The table covers 7 films that contain osmium. Each row gives the mean nearest-neighbour distance and work function as calculated with r2SCAN in VASP.

```
crystal         crystal structure    film  mean nearest-neighbour distance (Å)  work function (eV)
OsS2(100)                    Pnnm   9.0 Å                               2.2232                4.94
OsSi(001)                   P2_13   9.6 Å                               2.3697                4.93
Cd3Os4Si3(100)               C2/m  14.0 Å                               2.5090                3.83
LaOs2Si2(100)              I4/mmm   4.2 Å                               2.5318                4.08
OsSb2(100)                   Pnnm   8.9 Å                               2.5827                4.66
ZrOs2(10-10)             P6_3/mmc  13.4 Å                               2.6506                3.94
YOs2(10-10)              P6_3/mmc   9.1 Å                               2.6589                3.12
```

The work function and the mean nearest-neighbour distance tend to move in opposite directions in this table. OsSb2(100) and Cd3Os4Si3(100) go against this: the work function of OsSb2(100) is larger (4.66 eV against 3.83 eV), yet its mean nearest-neighbour distance is larger (2.5827 Å against 2.5090 Å). YOs2(10-10) has the largest mean nearest-neighbour distance in the table at 2.6589 Å, and OsS2(100) the smallest mean nearest-neighbour distance at 2.2232 Å.